## Calculated change in volume per atom and distance to the site's neighbours of point defects in crystals that contain tin

With rSCAN in VASP, the change in volume per atom and distance to the site's neighbours were calculated for 13 point defects in crystals that contain tin. The table collects the results.

| crystal | crystal structure | defect | change in volume (%) | mean distance to neighbours (Å) |
|---|---|---|---|---|
| K2SnAs2S6 | P-3 | 16.7% Cl | 7.4 | 2.892 |
| Ge4Sn | I-4m2 | 12.5% Sb | 7.3 | 2.772 |
| Si7SnC8 | P3m1 | 14.3% In | 6.1 | 2.179 |
| Cd6SnSb | P4/mmm | 16.7% Pb | 4.0 | 3.278 |
| GeSnPb2 | R3m | 14.3% Sb | 1.9 | 3.002 |
| Si4Ge3Sn3 | Imm2 | 25% Ga | 1.2 | 2.572 |
| SiGe6Sn5 | P3m1 | 6.67% Sb | 0.8 | 2.743 |
| Ir5Sn7 | I4mm | 4.76% Sb | 0.2 | 2.994 |
| SnTe | rock salt | 12.5% S | -0.3 | 3.121 |
| ZnSnSb2 | I-42d | 12.5% Al | -1.5 | 2.686 |
| Si4Ge5Sn3 | P3m1 | 16.7% Al | -1.8 | 2.507 |
| Cu5AgSn2 | Pmm2 | 25% Ga | -2.9 | 2.743 |
| AuSn | NiAs type | 25% Pd | -4.0 | 2.775 |

- Of all entries, Cd6SnSb with 16.7% Pb has the largest distance to the site's neighbours (3.278 Å) and Si7SnC8 with 14.3% In the smallest (2.179 Å).
- As far as this table goes, change in volume per atom does not follow distance to the site's neighbours in any clear way.
- A mean distance to the site's neighbours of 2.500 Å is found for the 4 crystals that contain silicon, and one of 2.918 Å for all others.